**Calculated mean nearest-neighbour distance and surface energy of films with (100) faces**

Using MACE 0.3.16 with MACE-MPA-0, I obtained the mean nearest-neighbour distance and surface energy of 19 films with (100) faces, listed in the table below.

| crystal | crystal structure | film | mean nearest-neighbour distance (Å) | surface energy (J/m²) |
|---|---|---|---|---|
| Pb2SeS(100) | Pmn2_1 | 4.3 Å | 2.7949 | 0.2 |
| TlNi2Se2(100) | I4/mmm | 7.6 Å | 2.5345 | 0.2 |
| Li3SbO4(100) | I4/mmm | 10.4 Å | 1.9999 | 0.5 |
| Al4GaAs5(100) | Imm2 | 8.0 Å | 2.4519 | 0.6 |
| BaAl4(100) | I4/mmm | 4.5 Å | 2.8106 | 0.7 |
| HfTiO4(100) | P2_1 | 9.7 Å | 1.9444 | 1.1 |
| TiGe2(100) | Fddd | 6.2 Å | 2.5776 | 1.5 |
| TiWSi2Ge2(100) | C2 | 6.2 Å | 2.5603 | 1.5 |
| NiPtSi2(100) | Pmn2_1 | 8.8 Å | 2.3377 | 1.6 |
| GaAlN2(100) | Pmn2_1 | 9.4 Å | 1.8754 | 1.8 |
| Mn2CoNiP2(100) | Pmn2_1 | 5.1 Å | 2.2636 | 1.8 |
| MoSiGe(100) | Pmn2_1 | 5.0 Å | 2.5193 | 2.0 |
| ZrSi(100) | Pnma | 10.4 Å | 2.5627 | 2.2 |
| WMoSi4(100) | C2/m | 7.8 Å | 2.5712 | 2.3 |
| TiNbP2(100) | Imm2 | 6.6 Å | 2.4505 | 2.3 |
| Sc3Al2N5(100) | C2/m | 13.2 Å | 2.0402 | 2.4 |
| FeCo(100) | C2/m | 8.5 Å | 2.4095 | 2.6 |
| Sc4InN5(100) | C2/m | 13.8 Å | 2.1490 | 2.8 |
| TiW4(100) | C2/m | 12.8 Å | 2.7033 | 3.7 |

The mean nearest-neighbour distance and the surface energy do not appear to be related in any clear way here. Of the crystals in the table, BaAl4(100) has the largest mean nearest-neighbour distance (2.8106 Å) and GaAlN2(100) the smallest (1.8754 Å). Al4GaAs5(100) and TiNbP2(100) have nearly the same mean nearest-neighbour distance (2.4519 Å and 2.4505 Å), but clearly different surface energies (0.6 J/m² and 2.3 J/m²).